Calculated mean nearest-neighbour distance and band gap of sheets that contain gallium

The table lists the mean nearest-neighbour distance and band gap of 12 sheets that contain gallium. The values were calculated with r2SCAN+D3(BJ) in GPAW.

| crystal | form | mean nearest-neighbour distance (Å) | band gap (eV) |
|---|---|---|---|
| GaSe | turned 180°, Se over Ga | 2.4457 | 2.11 |
| Ga2In2SeS3 | 2 layers | 2.3939 | 1.95 |
| GaTe | single layer | 2.5446 | 1.86 |
| Ga6TeSe5 | single layer | 2.4605 | 2.33 |
| GaInTeSe | parallel, Te over In | 2.6278 | 1.46 |
| GaInS2 | single layer | 2.4321 | 2.46 |
| Ga6Te2Se3S | single layer | 2.4463 | 2.40 |
| GaIn2SeS3 | 2 layers | 2.4575 | 0.00 |
| GaTlTeSe | single layer | 2.6496 | 1.61 |
| GaInTe2 | 2 layers | 2.6770 | 1.19 |
| Ga3InSe4 | 2 layers | 2.4755 | 1.79 |
| GaInSeS | parallel, Se over In | 2.4913 | 1.70 |

The mean nearest-neighbour distance of GaInTe2 is 2.6770 Å. This is the largest value in the table. The mean nearest-neighbour distance of Ga2In2SeS3 is the smallest, at 2.3939 Å. Crystals with a larger band gap mostly have a smaller mean nearest-neighbour distance. Compare GaTe and GaIn2SeS3. The band gap is 1.86 eV for GaTe and 0.00 eV for GaIn2SeS3. The mean nearest-neighbour distance is 2.5446 Å for GaTe and 2.4575 Å for GaIn2SeS3. So GaTe has the larger band gap but the larger mean nearest-neighbour distance.